### Crystals that contain caesium and their band gap and maximum atomic spin moment

So far, 6 crystals that contain caesium have been calculated with PBE in GPAW 26.7.0, and their band gap and maximum atomic spin moment are listed in the table. Unlike the other columns, the mean atomic mass comes from the formula and not from the calculations.

```
crystal     structure  band gap (eV)  max. spin moment of an atom (μB)  mean atomic mass (u)
Cs2MnSnTe4       Fddd           0.57                               4.1                 118.7
CsFeTe2          C2/c           0.35                               2.9                 111.0
Cs2ReCl6        Fm-3m           1.23                               2.2                  73.9
Cs2MnAuCl6      P-3m1           0.00                               4.0                  73.0
CsTiSeO          Pmm2           0.00                               0.7                  68.9
Cs2CuF6         Fm-3m           0.00                               0.5                  49.3
```

With some exceptions, the crystals whose mean atomic mass is higher also show a larger band gap. The trend does not hold for Cs2MnSnTe4 and Cs2ReCl6. Although Cs2MnSnTe4 has the higher mean atomic mass (118.7 u against 73.9 u), its band gap is smaller: 0.57 eV against 1.23 eV.